# Densities of states near the Fermi level calculated for crystals of three elements

The table contains 15 crystals of three elements together with their densities of states near the Fermi level, which were calculated with PW91 in Quantum ESPRESSO. The crystal structures used here had been relaxed beforehand with r2SCAN. No calculation was needed for the mean atomic mass, as it was obtained from the formula of each crystal.

| crystal | mean atomic mass (u) | DOS within 0.2 eV of the Fermi level (states/eV per atom) |
|---|---|---|
| Ta2WSi6 (C222) | 79.4 | 0.27 |
| Ta2MoSi6 (C222) | 69.6 | 0.29 |
| Ir3Pb2Se2 (R-3m) | 164.1 | 0.31 |
| VBC2 (P3m1) | 21.4 | 0.35 |
| Ta3NbSi4 (Pmmm) | 93.5 | 0.41 |
| TaBC2 (P3m1) | 53.9 | 0.44 |
| Rh3Pb2Se2 (R-3m) | 125.9 | 0.47 |
| Ta2AlGe (Immm) | 115.4 | 0.48 |
| AuHg2Bi (F-43m) | 201.8 | 0.54 |
| In3Pb2Se2 (R-3m) | 131.0 | 0.58 |
| Ti3NbSi4 (Pmmm) | 43.6 | 0.62 |
| TiAlRu2 (P4/mmm) | 69.2 | 0.62 |
| RuWN (P4/nmm) | 99.6 | 0.71 |
| TiWN (P4/nmm) | 81.9 | 0.86 |
| ZrWN (P4/nmm) | 96.4 | 0.93 |

The mean atomic mass and the density of states near the Fermi level did not appear to be related in any clear way. Ta2MoSi6 (69.6 u) and TiAlRu2 (69.2 u) were nearly matched in mean atomic mass, but not in density of states near the Fermi level, where Ta2MoSi6 had 0.29 states/eV per atom and TiAlRu2 had 0.62 states/eV per atom.